The Debye temperature and band gap of crystals that contain arsenic

I ran PBEsol calculations in the unnamed plane-wave code for 20 crystals that contain arsenic, and the table gives the Debye temperature and band gap that came out of them.

| crystal | structure | elastic Debye temperature (K) | band gap (eV) |
|---|---|---|---|
| GaIn3As4 | Amm2 | 252.47 | 0.00 |
| Sr2TiTaNi2As4 | C222 | 258.82 | 0.00 |
| GaIn3As2P2 | Pm | 277.96 | 0.00 |
| Ga2In2Sb3As | Cm | 229.12 | 0.00 |
| Ga2In5As7 | R3m | 253.71 | 0.00 |
| Th2AsP | P4/mmm | 254.15 | 0.00 |
| Ca3GeAs | Pm-3m | 280.55 | 0.00 |
| In2AsP | R-3m | 267.42 | 0.00 |
| AlGaIn4As6 | P3m1 | 260.90 | 0.00 |
| GaInAs2 | R3m | 273.95 | 0.00 |
| AlB2SbAs2 | P3m1 | 462.58 | 0.26 |
| FeAsI | Pmn2_1 | 371.00 | 0.28 |
| In5AsP4 | Imm2 | 281.30 | 0.33 |
| AlAs | Pa-3 | 388.41 | 0.35 |
| Al2Ga3InAs6 | C222 | 324.12 | 0.64 |
| Ga5As2P3 | Imm2 | 387.57 | 1.13 |
| Al5Sb4As | I-4 | 296.92 | 1.15 |
| Ag2AsPN4 | I-4 | 443.74 | 1.16 |
| Ti4Co4SbAs3 | P-43m | 482.44 | 1.23 |
| Al5AsP4 | Imm2 | 492.77 | 1.30 |

The highest Debye temperature in the table belongs to Al5AsP4, at 492.77 K, and the lowest to Ga2In2Sb3As, at 229.12 K. As a tendency, the band gap and the Debye temperature rise together in this table.

The tendency does not hold for Al5Sb4As and AlB2SbAs2. The band gap of Al5Sb4As is 1.15 eV and that of AlB2SbAs2 is 0.26 eV, but the Debye temperature of Al5Sb4As, 296.92 K, is lower than the 462.58 K of AlB2SbAs2. I find almost the same band gap for Al5Sb4As and Ag2AsPN4, 1.15 eV against 1.16 eV, while the Debye temperature differs clearly: 296.92 K against 443.74 K. The 9 crystals that contain indium have a mean Debye temperature of 268.99 K, the others one of 374.45 K. Band gaps calculated with PBEsol are usually smaller than measured ones.